### Maximum gap near the Fermi level and substitution energy for a set of iodine-doped crystals

The following values of maximum gap near the Fermi level and substitution energy were calculated for 11 iodine-doped crystals with r2SCAN+rVV10, using the unnamed plane-wave code.

```
crystal    crystal structure                     defect  max. gap near the Fermi level (eV)  substitution energy (eV)
WMoS4                  P-6m2  I-doped, cell of 24 atoms                                0.71                       2.6
GeS2                P4_2/nmc  I-doped, cell of 24 atoms                                1.18                       1.5
SnSb2Te4                R-3m  I-doped, cell of 28 atoms                                0.47                       0.2
HfCu2Se3                C2/m  I-doped, cell of 24 atoms                                0.81                       1.6
Hf2PtS6                P-3m1  I-doped, cell of 36 atoms                                0.84                       1.1
Cu3AsS4               Pmn2_1  I-doped, cell of 32 atoms                                1.01                       1.1
Ge4TeSeS2                 Pm  I-doped, cell of 32 atoms                                0.46                       0.5
GeAs2Te4                R-3m  I-doped, cell of 28 atoms                                0.39                       0.1
K2BrClO6                 R3m  I-doped, cell of 40 atoms                                3.92                      -1.3
GeS                     Pnma  I-doped, cell of 32 atoms                                1.17                       1.5
Ga2TeS2               I4_1md  I-doped, cell of 30 atoms                                2.01                       1.1
```

The highest substitution energy in the table belongs to I-doped WMoS4, at 2.6 eV. The lowest substitution energy belongs to I-doped K2BrClO6, at -1.3 eV. The maximum gap near the Fermi level varies without clear dependence on the substitution energy in this table. Crystals that contain sulfur, 7 in number, average a substitution energy of 1.3 eV. The rest average 0.2 eV.

All defects are neutral, and their energies refer to atoms exchanged with the pure elements.